### Crystals with the antifluorite structure and their calculated lattice parameter a, minimum direct gap and density

These 8 crystals with the antifluorite structure are listed with their lattice parameter a, minimum direct gap and density, which we calculated with r2SCAN in GPAW 26.7.0. No calculation is needed for the mean atomic mass, since the formula fixes it.

```json
[
  {"crystal": "Be2C", "mean atomic mass (u)": 10.0, "a (Å)": 4.34, "minimum direct gap (eV)": 4.6, "density (g/cm³)": 2.43},
  {"crystal": "Mg2C", "mean atomic mass (u)": 20.2, "a (Å)": 5.43, "minimum direct gap (eV)": 2.0, "density (g/cm³)": 2.52},
  {"crystal": "Mg2Si", "mean atomic mass (u)": 25.6, "a (Å)": 6.34, "minimum direct gap (eV)": 2.5, "density (g/cm³)": 2.00},
  {"crystal": "Mg2Ge", "mean atomic mass (u)": 40.4, "a (Å)": 6.37, "minimum direct gap (eV)": 1.7, "density (g/cm³)": 3.11},
  {"crystal": "Na2S", "mean atomic mass (u)": 26.0, "a (Å)": 6.52, "minimum direct gap (eV)": 3.1, "density (g/cm³)": 1.87},
  {"crystal": "Mg2Sn", "mean atomic mass (u)": 55.8, "a (Å)": 6.76, "minimum direct gap (eV)": 2.0, "density (g/cm³)": 3.60},
  {"crystal": "Mg2Pb", "mean atomic mass (u)": 85.3, "a (Å)": 6.83, "minimum direct gap (eV)": 0.7, "density (g/cm³)": 5.34},
  {"crystal": "K2S", "mean atomic mass (u)": 36.8, "a (Å)": 7.38, "minimum direct gap (eV)": 3.0, "density (g/cm³)": 1.82}
]
```

Looking at density, the range runs from 1.82 g/cm³ for K2S up to 5.34 g/cm³ for Mg2Pb. A higher density usually comes with a smaller minimum direct gap here, with some exceptions. The trend fails for Be2C and K2S. Be2C leads in density, 2.43 g/cm³ to 1.82 g/cm³, and yet its minimum direct gap of 4.6 eV is larger than the 3.0 eV of K2S. Here only one element changes, down a group, but the density neither rises nor falls all the way: Mg2C 2.52 g/cm³, Mg2Si 2.00 g/cm³, Mg2Ge 3.11 g/cm³, Mg2Sn 3.60 g/cm³, Mg2Pb 5.34 g/cm³.